### Calculated mean nearest-neighbour distance and transverse speed of sound of crystals of space group Pm-3m

Each of the 15 crystals of space group Pm-3m below appears with its mean nearest-neighbour distance and transverse speed of sound. The values come from calculations with MACE-MPA-0 in MACE 0.3.16.

```
crystal	mean nearest-neighbour distance (Å)	transverse speed of sound (km/s)
TiNb3C4	2.231	5.202
TaNb3C4	2.248	4.510
Zn3PbTe4	3.016	1.690
ZrHf3N4	2.276	3.235
Li4I3Br	2.968	1.824
Cd4SO3	2.484	2.388
Y4Bi3Sb	3.158	2.087
V3InN4	2.171	3.100
Ca3SbN	2.636	3.466
CeB6	1.833	4.141
Mn3AlC	2.077	4.043
Hf4CN3	2.273	3.594
ZnCd3O4	2.342	2.508
TiTa3C4	2.218	4.286
AlCo3C	2.013	3.785
```

The table shows a tendency for the mean nearest-neighbour distance to decrease as the transverse speed of sound increases. TiNb3C4 and AlCo3C run against this trend: TiNb3C4 has the higher transverse speed of sound (5.202 km/s against 3.785 km/s), yet its mean nearest-neighbour distance is larger, 2.231 Å against 2.013 Å. CeB6 has the smallest mean nearest-neighbour distance of the set and Y4Bi3Sb the largest, with 1.833 Å and 3.158 Å.